For 7 point defects in crystals that contain molybdenum we ran SevenNet-l3i5+D3(BJ) calculations in SevenNet. The table shows the resulting outward shift of the neighbours and defect formation energy.

```
crystal	crystal structure	defect	mean outward shift of neighbours (Å)	defect formation energy (eV)
Mo2SeS3	P3m1	Se-on-Mo antisite (next to 3 S and 3 Se), cell of 24 atoms	0.130	4.7
W3MoSe5S3	P3m1	S vacancy (site 2 of 3), cell of 35 atoms	0.070	3.4
WMoSe3S	P3m1	S-on-W antisite, cell of 24 atoms	0.058	4.5
WMo3S8	Pmm2	S vacancy (site 1 of 4), cell of 23 atoms	0.051	3.2
MoSeS	P3m1	S vacancy (site 4 of 4), cell of 35 atoms	0.041	3.2
Mo4Se5S3	Cm	Se-on-S antisite (site 1 of 3), cell of 24 atoms	0.022	0.5
W2MoSi6	C222	W vacancy, cell of 35 atoms	-0.028	2.7
```

On the whole, a higher defect formation energy goes with a larger outward shift of the neighbours in this table. Expect some exceptions. Not every pair follows this. For the S-on-W antisite in WMoSe3S the defect formation energy is 4.5 eV and the outward shift of the neighbours is 0.058 Å. For the S vacancy in W3MoSe5S3 they are 3.4 eV and 0.070 Å. So the higher defect formation energy here comes with the smaller outward shift of the neighbours. Among these crystals, the Se-on-Mo antisite in Mo2SeS3 has the highest defect formation energy (4.7 eV) and the Se-on-S antisite in Mo4Se5S3 the lowest (0.5 eV).

All defects here are neutral. Their energies refer to atoms exchanged with the pure elements.